### Computed mean nearest-neighbour distance, formation energy and density of selected crystals that contain gallium

The mean nearest-neighbour distance, formation energy and density in this table were calculated for 8 crystals that contain gallium with PBEsol. The calculations were run in GPAW. The column for mean atomic mass needs no calculation, since it follows from the chemical formula.

| crystal | structure | mean nearest-neighbour distance (Å) | formation energy (eV/atom) | mean atomic mass (u) | density (g/cm³) |
|---|---|---|---|---|---|
| GaTlSb2 | P4/mmm | 3.07 | 0.08 | 129.4 | 8.486 |
| Ga3Au | P6_3/mmc | 2.78 | -0.05 | 101.5 | 9.390 |
| Al2GaSb2As5 | Cm | 2.51 | -0.06 | 74.2 | 4.937 |
| AlGaCu | R-3m | 2.48 | -0.15 | 53.4 | 5.623 |
| Nb3Ga | Cu3Au type | 2.87 | -0.15 | 87.1 | 8.656 |
| GaAsS4 | I-4 | 2.21 | -0.26 | 45.5 | 3.236 |
| ScGaN2 | P4/mmm | 2.18 | -1.05 | 35.7 | 5.655 |
| Cs2GaCuCl6 | Fm-3m | 2.66 | -1.40 | 61.2 | 4.206 |

The mean nearest-neighbour distance and the mean atomic mass tend to rise together: a larger mean nearest-neighbour distance usually comes with a higher mean atomic mass. For Nb3Ga (mean nearest-neighbour distance 2.87 Å, mean atomic mass 87.1 u) and Ga3Au (mean nearest-neighbour distance 2.78 Å, mean atomic mass 101.5 u), the tendency fails: the larger mean nearest-neighbour distance belongs to Nb3Ga, yet its mean atomic mass is lower.